### Table of density of states near the Fermi level, change in volume per atom and distance to the site's neighbours for zinc-doped crystals

The following data cover 14 zinc-doped crystals. Their density of states near the Fermi level, change in volume per atom and distance to the site's neighbours were calculated with HSE06, using the unnamed plane-wave code.

<table>
<tr><th>crystal</th><th>crystal structure</th><th>defect</th><th>DOS within 0.4 eV of the Fermi level (states/eV per atom)</th><th>change in volume (%)</th><th>mean distance to neighbours (Å)</th></tr>
<tr><td>CoPtO2</td><td>R-3m</td><td>Zn-doped, cell of 28 atoms</td><td>0.09</td><td>1.567</td><td>2.009</td></tr>
<tr><td>Cu2GeS3</td><td>Imm2</td><td>Zn-doped, cell of 30 atoms</td><td>0.09</td><td>1.539</td><td>2.356</td></tr>
<tr><td>CuPSe</td><td>Pnma</td><td>Zn-doped, cell of 24 atoms</td><td>0.09</td><td>1.509</td><td>2.448</td></tr>
<tr><td>TaC</td><td>rock salt</td><td>Zn-doped, cell of 54 atoms</td><td>0.23</td><td>-0.115</td><td>2.250</td></tr>
<tr><td>AlCo2Si2</td><td>P-3m1</td><td>Zn-doped, cell of 45 atoms</td><td>0.26</td><td>0.136</td><td>2.380</td></tr>
<tr><td>MoN</td><td>P6_3mc</td><td>Zn-doped, cell of 48 atoms</td><td>0.26</td><td>0.099</td><td>2.165</td></tr>
<tr><td>Zr5Ga2C3</td><td>R-3m</td><td>Zn-doped, cell of 30 atoms</td><td>0.27</td><td>0.290</td><td>3.176</td></tr>
<tr><td>InNi</td><td>CsCl type</td><td>Zn-doped, cell of 32 atoms</td><td>0.32</td><td>-1.270</td><td>2.644</td></tr>
<tr><td>Al2Pt</td><td>antifluorite</td><td>Zn-doped, cell of 24 atoms</td><td>0.32</td><td>0.369</td><td>2.613</td></tr>
<tr><td>MnAl2Si</td><td>P6_3/mmc</td><td>Zn-doped, cell of 32 atoms</td><td>0.34</td><td>0.074</td><td>2.645</td></tr>
<tr><td>TiAu</td><td>P4/nmm</td><td>Zn-doped, cell of 32 atoms</td><td>0.37</td><td>-0.453</td><td>2.963</td></tr>
<tr><td>Ti3In</td><td>P6_3/mmc</td><td>Zn-doped, cell of 24 atoms</td><td>0.73</td><td>-1.356</td><td>2.878</td></tr>
<tr><td>CuPt7</td><td>Fm-3m</td><td>Zn-doped, cell of 32 atoms</td><td>0.84</td><td>0.276</td><td>2.759</td></tr>
<tr><td>Nb</td><td>bcc</td><td>Zn-doped, cell of 32 atoms</td><td>1.09</td><td>-0.573</td><td>2.827</td></tr>
</table>

The change in volume per atom ranges from -1.356 % for Zn-doped Ti3In to 1.567 % for Zn-doped CoPtO2. On the whole, a larger change in volume per atom goes with a lower density of states near the Fermi level. One departure from the tendency involves Zn-doped Al2Pt and Zn-doped TaC. Although Zn-doped Al2Pt has the larger change in volume per atom of the two, at 0.369 % against -0.115 %, its density of states near the Fermi level of 0.32 states/eV per atom is higher than the 0.23 states/eV per atom of Zn-doped TaC. Averaged over the 3 crystals that contain copper, the change in volume per atom is 1.108 %. For the others the mean is -0.112 %.